For 12 crystals that contain zinc I calculated the density of states near the Fermi level, mean nearest-neighbour distance and formation energy with PBEsol, using VASP. The results are in the table.

```
crystal	DOS within 0.2 eV of the Fermi level (states/eV per atom)	mean nearest-neighbour distance (Å)	formation energy (eV/atom)
Zn2AsH (P4/mmm)	0.265	2.1422	0.1482
MgZnAu6 (P4/mmm)	0.325	2.8394	-0.2704
Y2ZnPdSn4 (P4/mmm)	0.430	3.0958	-0.5837
Zn4Al5Au (Cm)	0.334	2.5787	0.0192
Zn6AsP3 (R-3m)	0.158	2.4396	0.0284
EuZn2SbP (P3m1)	0.623	2.6001	-0.5698
Zn2Si2C3 (R3m)	0.167	1.9079	0.4389
ZnAl7 (P4/mmm)	0.380	2.8206	0.0089
HfZn5Ni (P4/mmm)	0.411	2.5178	-0.1908
Zn2Ge2C3 (R3m)	0.162	1.9818	0.7473
CaZn2 (Imma)	0.525	2.7517	-0.2820
La6ZnSiC2 (P4/mmm)	0.992	2.7476	-0.1520
```

Crystals with a higher density of states near the Fermi level mostly had a lower formation energy. This did not hold for La6ZnSiC2 compared with Y2ZnPdSn4. With a higher density of states near the Fermi level of 0.992 states/eV per atom against 0.430 states/eV per atom, La6ZnSiC2 still had a higher formation energy, -0.1520 eV/atom against -0.5837 eV/atom. Some of these crystals exist only on paper, and calculations like these did not tell whether all of them can be made.